Longitudinal speed of sound and bulk modulus for crystals of space group Immm

I ran r2SCAN calculations in the unnamed code for 10 crystals of space group Immm, and the table gives the resulting longitudinal speed of sound and bulk modulus.

```
crystal   longitudinal speed of sound (km/s)  bulk modulus (GPa)
Lu2Se3                                   3.6                49.3
Sc4GaN5                                  9.2               214.3
In2Se3                                   3.6                42.5
Sc4AlN5                                 10.2               219.8
HfVSn2O8                                 7.1               221.3
Sc4InN5                                  8.8               207.1
Ni2Mo                                    6.3               255.8
Sc2AlN3                                 10.2               224.8
Sn3Se2S                                  4.1                54.2
VPd2                                     5.6               213.1
```

The longitudinal speed of sound and the bulk modulus broadly rise together. Crystals with a higher longitudinal speed of sound mostly also have a higher bulk modulus. Compare Sc4GaN5 with Ni2Mo. The longitudinal speed of sound is 9.2 km/s for Sc4GaN5 and 6.3 km/s for Ni2Mo, so it is higher for Sc4GaN5, yet the bulk modulus of Sc4GaN5, 214.3 GPa, is lower than the 255.8 GPa of Ni2Mo. For Sc4AlN5 219.8 GPa, Sc4GaN5 214.3 GPa, Sc4InN5 207.1 GPa, with one element exchanged down the periodic table, the bulk modulus decreases monotonically.